## Calculated volume per atom and density for crystals of space group I4/mmm

For 10 crystals of space group I4/mmm, the table gives the volume per atom and density. These values come from calculations with r2SCAN+rVV10, carried out in VASP. The column for mean atomic mass is determined by the formula alone, not by the calculations.

| crystal | mean atomic mass (u) | volume per atom (Å³) | density (g/cm³) |
|---|---|---|---|
| HfAu2 | 191 | 18.1 | 17.5 |
| PdPb2 | 174 | 24.2 | 11.9 |
| Al2Ir | 82 | 14.1 | 9.7 |
| Nb | 93 | 18.2 | 8.5 |
| Fe | 56 | 11.2 | 8.3 |
| Li2PtH4 | 30 | 9.3 | 5.5 |
| CrSi2 | 36 | 11.6 | 5.2 |
| Na2PtH4 | 35 | 12.4 | 4.7 |
| Rb2PtH4 | 53 | 20.2 | 4.3 |
| K2PtH4 | 40 | 17.7 | 3.7 |

- The mean atomic mass and the volume per atom tend to move together. A higher mean atomic mass usually comes with a larger volume per atom, but not in every case.
- HfAu2 does not fit this tendency: its mean atomic mass is higher than that of Rb2PtH4 (191 u against 53 u), yet its volume per atom is smaller (18.1 Å³ against 20.2 Å³).
- With one element exchanged for its heavier group partner each time, the volume per atom goes up throughout: Li2PtH4 9.3 Å³, Na2PtH4 12.4 Å³, K2PtH4 17.7 Å³, Rb2PtH4 20.2 Å³.